**Log entry, crystals of space group I4/mmm: volume per atom, maximum zone-centre phonon frequency without LO shift and formation energy**

What follows are 19 crystals of space group I4/mmm with their volume per atom, maximum zone-centre phonon frequency without LO shift and formation energy. Every value comes from our own PBEsol calculations in the unnamed plane-wave code.

\begin{tabular}{lrrr}
\hline
crystal & volume per atom (Å³) & max. phonon at Γ, no LO shift (cm⁻¹) & formation energy (eV/atom) \\
\hline
NiAgRu2 & 13.4 & 244.78 & 0.50 \\
BaMn2In2 & 24.9 & 165.99 & 0.20 \\
WAs2 & 17.7 & 205.31 & 0.18 \\
W3As4 & 15.8 & 239.27 & 0.10 \\
Ru8W & 13.6 & 232.80 & 0.09 \\
FeCo4Ni4 & 10.5 & 284.87 & -0.01 \\
Cu2PbS2 & 17.3 & 290.51 & -0.29 \\
Mn2Al & 11.2 & 392.68 & -0.29 \\
ThCu2Ge2 & 17.1 & 251.59 & -0.53 \\
NiIr2Si6 & 14.5 & 404.10 & -0.54 \\
TiCo2Si2 & 12.5 & 563.21 & -0.69 \\
CsO2 & 22.2 & 1190.53 & -0.85 \\
Ba2Zn3As2O2 & 18.6 & 404.73 & -1.32 \\
Sr2Zn3As2O2 & 17.1 & 478.72 & -1.34 \\
Ba3Tl2O6 & 18.1 & 515.26 & -1.81 \\
Li3SbO4 & 9.2 & 690.09 & -1.85 \\
Ba3In2O5F2 & 16.5 & 673.63 & -2.56 \\
Ta2O5 & 18.8 & 1037.59 & -2.73 \\
Sr2TiO4 & 13.4 & 557.81 & -3.16 \\
\hline
\end{tabular}

On the whole, the maximum zone-centre phonon frequency without LO shift goes down as the formation energy goes up. Expect some exceptions. For CsO2 and Sr2TiO4 the rule breaks down. The formation energy is -0.85 eV/atom for CsO2 and -3.16 eV/atom for Sr2TiO4, while the maximum zone-centre phonon frequency without LO shift is 1190.53 cm⁻¹ for CsO2 and 557.81 cm⁻¹ for Sr2TiO4, so the maximum zone-centre phonon frequency without LO shift of CsO2 is higher. A further exception comes from comparing TiCo2Si2 with Sr2Zn3As2O2. For formation energy, TiCo2Si2 reaches -0.69 eV/atom and Sr2Zn3As2O2 reaches -1.34 eV/atom, so the formation energy of TiCo2Si2 is higher. Even so, the maximum zone-centre phonon frequency without LO shift of TiCo2Si2 (563.21 cm⁻¹) is higher than that of Sr2Zn3As2O2 (478.72 cm⁻¹).